**Table of crystals that contain tin with their computed transverse speed of sound and Young's modulus**

What you see in the table are the transverse speed of sound and Young's modulus of 8 crystals that contain tin, calculated with PBEsol using VASP.

| crystal | transverse speed of sound (km/s) | Young's modulus (GPa) |
|---|---|---|
| GeSn2Te2Se2 (C2/m) | 1.45 | 36 |
| CsSnI2Cl (P4/mmm) | 1.46 | 24 |
| RbSn2AsBr2 (P-6m2) | 1.62 | 34 |
| ZnCdNiSn (P3m1) | 1.64 | 59 |
| Li2ZnSnS4 (I-42m) | 2.39 | 49 |
| LuRu2Sn (Heusler) | 2.49 | 198 |
| HfSiSn2O8 (Cmmm) | 3.93 | 284 |
| Si2GeSnO8 (P2) | 4.79 | 335 |

As a rough pattern, crystals with a higher Young's modulus also tend to have a higher transverse speed of sound, though not every pair follows it. Not every pair fits. For GeSn2Te2Se2 the Young's modulus is 36 GPa and for CsSnI2Cl it is 24 GPa, so GeSn2Te2Se2 is ahead there. Its transverse speed of sound, however, is lower: 1.45 km/s for GeSn2Te2Se2, 1.46 km/s for CsSnI2Cl.